Calculated volume per atom, density and density of states near the Fermi level for crystals of four elements

The table lists the volume per atom, density and density of states near the Fermi level of 7 crystals of four elements, calculated with PBE in VASP 6.6.1.

```
crystal	structure	volume per atom (Å³)	density (g/cm³)	DOS within 0.2 eV of the Fermi level (states/eV per atom)
Ti3TaSi2Ge2	Pmmm	15.8	6.93	0.6
MgZr4AlC2	P-6m2	18.3	5.00	0.6
LiHf2GaO6	P4/mmm	13.6	6.47	0.6
Cu6PdRuN2	P4/mmm	11.7	8.73	0.5
Mn2GaAg4Si	R-3m	16.4	8.07	0.3
Al3SbPN	Imm2	19.0	3.60	0.2
Ca2CuBiO4	P4/mmm	14.8	5.84	0.2
```

On the whole, the volume per atom falls as the density rises. Mn2GaAg4Si and LiHf2GaO6 run against this: Mn2GaAg4Si has the higher density (8.07 g/cm³ against 6.47 g/cm³), yet its volume per atom is larger, 16.4 Å³ against 13.6 Å³.

Mn2GaAg4Si ends up denser than LiHf2GaO6 even with its larger volume per atom. The reason is its heavier atoms, 79.90 u against 52.96 u on average, since density is mean atomic mass over volume per atom. Al3SbPN has the largest volume per atom (19.0 Å³), while Cu6PdRuN2 has the smallest volume per atom (11.7 Å³).